**Calculated refractive index at 193 nm and extinction coefficient at 193 nm of crystals of two elements**

For this report, the refractive index at 193 nm and extinction coefficient at 193 nm of 9 crystals of two elements were calculated with SCAN using VASP, and the results are collected in the following table.

| crystal | structure | refractive index at 193 nm | extinction coefficient at 193 nm |
|---|---|---|---|
| BeO | P4_2/mnm | 1.8 | 0.000 |
| ZrN | rock salt | 2.6 | 1.434 |
| VN | rock salt | 2.7 | 1.927 |
| TaAg | CsCl type | 2.4 | 2.240 |
| RuSi2 | P4/mmm | 2.7 | 2.541 |
| TaP | I4_1md | 2.7 | 2.597 |
| Ta7Ag | Im-3m | 1.4 | 2.889 |
| FeSi2 | P4/mmm | 2.4 | 3.185 |
| WSi2 | P6_222 | 2.5 | 3.635 |

Of all the crystals in the table, WSi2 has the highest extinction coefficient at 193 nm at 3.635, while BeO has the lowest extinction coefficient at 193 nm at 0.000. There is no clear link between the extinction coefficient at 193 nm and the refractive index at 193 nm in the data collected here. Taking only the 3 crystals that contain silicon, the mean extinction coefficient at 193 nm is 3.120, while for the remaining crystals it is 1.848.